**Table of maximum zone-centre phonon frequency without LO shift, density and volume per atom for crystals that contain aluminium**

The 10 crystals that contain aluminium below are listed with their maximum zone-centre phonon frequency without LO shift, density and volume per atom, computed by LDA in the unnamed code. The mean atomic mass is not a calculated result. It follows from the chemical formula.

| crystal | max. phonon at Γ, no LO shift (cm⁻¹) | density (g/cm³) | volume per atom (Å³) | mean atomic mass (u) |
|---|---|---|---|---|
| AlBN2 (P3m1) | 1035 | 3.4 | 8.0 | 16 |
| YSc2Al2N5 (Imm2) | 739 | 4.8 | 10.6 | 30 |
| BaTiAl2O6 (R32) | 806 | 5.4 | 10.3 | 34 |
| InAlN2 (P3m1) | 722 | 5.6 | 12.6 | 42 |
| LaAlO3 (cubic perovskite) | 691 | 6.8 | 10.4 | 43 |
| Al2CoCu (Cmmm) | 425 | 5.4 | 13.6 | 44 |
| TaAlO4 (Pc) | 872 | 7.9 | 9.5 | 45 |
| AlAgS2 (P3m1) | 453 | 4.8 | 17.4 | 50 |
| AlIn3P4 (P-43m) | 401 | 4.4 | 23.4 | 62 |
| AlGa4In3As8 (R3m) | 350 | 5.4 | 24.0 | 78 |

The maximum zone-centre phonon frequency without LO shift is highest for AlBN2 and lowest for AlGa4In3As8, at 1035 cm⁻¹ and 350 cm⁻¹ respectively. The table shows a broad inverse relation between maximum zone-centre phonon frequency without LO shift and volume per atom: a higher maximum zone-centre phonon frequency without LO shift usually accompanies a smaller volume per atom. An exception is YSc2Al2N5: its maximum zone-centre phonon frequency without LO shift is higher than that of LaAlO3 (739 cm⁻¹ against 691 cm⁻¹), yet its volume per atom is larger (10.6 Å³ against 10.4 Å³). For the 3 members that contain nitrogen, the mean maximum zone-centre phonon frequency without LO shift is 832 cm⁻¹. For all other members it is 571 cm⁻¹.